This table gathers calculated values of change in volume per atom and distance to the site's neighbours for 16 point defects in crystals that contain selenium. The calculations used PET-OMat-S+D3(BJ) and were run in UPET.

```
crystal	crystal structure	defect	change in volume (%)	mean distance to neighbours (Å)
Sb2Se3	Pnma	6.25% Ti	-3.41	2.6879
ZnHg4Se5	R3m	8.33% Ga	-1.17	2.4617
CdSe	zinc blende	Al-doped, cell of 32 atoms	-1.14	2.4297
Ga3In5Se5S3	Cm	20% Cd	-0.73	2.6002
WTeSe	P3m1	V-doped, cell of 36 atoms	-0.70	2.5082
Ga4TeSeS2	P3m1	Br-doped, cell of 32 atoms	-0.63	2.6148
SnSeS	P3m1	Cl-doped, −1.2% biaxial strain in the (0001) plane, cell of 27 atoms	-0.52	2.7595
MoSeS	P-3m1	As-doped, cell of 36 atoms	-0.09	2.5638
Zn5HgTe4Se2	P3m1	As-doped, cell of 36 atoms	-0.01	2.5074
W2SeS3	P3m1	16.7% Cl	0.28	2.5698
Sb4Te3Se3	Pm	Pb-doped, cell of 40 atoms	0.35	3.1238
ZnCd3Te2Se2	P3m1	Ga-doped, cell of 32 atoms	0.86	2.6281
Mo2SeS3	P3m1	Sb-doped, cell of 24 atoms	1.01	2.7645
SrMgSe2	R-3m	Rb-doped, −1.5% biaxial strain in the (0001) plane, cell of 28 atoms	1.22	3.1597
In2SeS	P-6m2	25% Sb	1.27	2.8973
TiSnSeS3	P3m1	Bi-doped, cell of 24 atoms	2.13	2.9694
```

Crystals with a larger change in volume per atom tend to have a larger distance to the site's neighbours as well. For As-doped Zn5HgTe4Se2 and Sb2Se3 with 6.25% Ti the pattern is reversed: As-doped Zn5HgTe4Se2 leads in change in volume per atom (-0.01 % against -3.41 %), yet its distance to the site's neighbours is smaller (2.5074 Å against 2.6879 Å). At the two ends of the change in volume per atom range sit Bi-doped TiSnSeS3, with 2.13 %, and Sb2Se3 with 6.25% Ti, with -3.41 %.